Here are 10 point defects in crystals that contain lithium, each with its maximum atomic spin moment and gap between filled and empty levels. The numbers come from calculations with PBE, run in SIESTA.

```
crystal      crystal structure                                       defect  max. spin moment of an atom (μB)  gap between filled and empty levels (eV)
SrLiSbS3                P2_1/c                   Ni-doped, cell of 24 atoms                               0.8                                     0.109
Li2MgPbP2O8                P-3                                      4.17% N                               0.8                                     0.755
Li2TaNbO6                   R3                   Pb-doped, cell of 40 atoms                               0.2                                     0.000
Na4Li2MnCl8             I4/mmm  middle pair of Br dopants, cell of 30 atoms                               4.5                                     2.633
Li2NbSbO6                   R3          Li-on-Nb antisite, cell of 40 atoms                               0.6                                     0.000
Li2PdP2O7                 Imma                    F-doped, cell of 24 atoms                               0.6                                     0.086
Li3PO4                  Pmn2_1                   Si-doped, cell of 32 atoms                               0.2                                     0.000
Li2TaSbO6                  R-3                 Li vacancy, cell of 39 atoms                               0.1                                     0.000
Li2PNO6                    R32                                     12.5% Pt                               0.8                                     0.000
LiCrAsBr                  P3m1                 As vacancy, cell of 35 atoms                               3.9                                     0.433
```

As a rule, the gap between filled and empty levels is larger where the maximum atomic spin moment is larger. Compare Li2PNO6 with 12.5% Pt with F-doped Li2PdP2O7. The maximum atomic spin moment is 0.8 μB for Li2PNO6 with 12.5% Pt and 0.6 μB for F-doped Li2PdP2O7. The gap between filled and empty levels is 0.000 eV for Li2PNO6 with 12.5% Pt and 0.086 eV for F-doped Li2PdP2O7. So Li2PNO6 with 12.5% Pt has the larger maximum atomic spin moment but the smaller gap between filled and empty levels. Among the crystals, 7 contain oxygen. Their mean gap between filled and empty levels is 0.120 eV, compared with 1.058 eV for the others.